**Minimum direct gap, mean nearest-neighbour distance and density for a set of crystals of space group P3m1**

The table below lists the minimum direct gap, mean nearest-neighbour distance and density of 10 crystals of space group P3m1, calculated with LDA in Quantum ESPRESSO 7.5. The mean atomic mass is not a calculated result. It follows directly from the formula.

| crystal | minimum direct gap (eV) | mean nearest-neighbour distance (Å) | mean atomic mass (u) | density (g/cm³) |
|---|---|---|---|---|
| W2Se3S | 1.367 | 2.47 | 106.11 | 9.33 |
| Mo2TeS3 | 1.032 | 2.44 | 69.28 | 6.21 |
| ZnCdTe2 | 0.682 | 2.65 | 108.25 | 5.99 |
| BaZn2AsP | 0.445 | 2.60 | 74.80 | 5.73 |
| In4Se3S | 0.254 | 2.59 | 91.03 | 5.61 |
| BaBeTe2 | 1.018 | 2.64 | 100.39 | 4.93 |
| ScGaN2 | 2.480 | 1.96 | 35.67 | 4.78 |
| BaBeSe2 | 1.440 | 2.42 | 76.07 | 4.61 |
| ScAlN2 | 3.258 | 1.92 | 24.99 | 3.49 |
| ScAl3N4 | 2.979 | 1.90 | 22.74 | 3.40 |

- Mean nearest-neighbour distance and minimum direct gap tend to move in opposite directions here, with some exceptions.
- One exception: ZnCdTe2 has the larger mean nearest-neighbour distance (2.65 Å against 2.59 Å for In4Se3S), yet its minimum direct gap (0.682 eV) is larger than that of In4Se3S (0.254 eV).
- At the top of the mean nearest-neighbour distance range sits ZnCdTe2 with 2.65 Å. At the bottom is ScAl3N4 with 1.90 Å.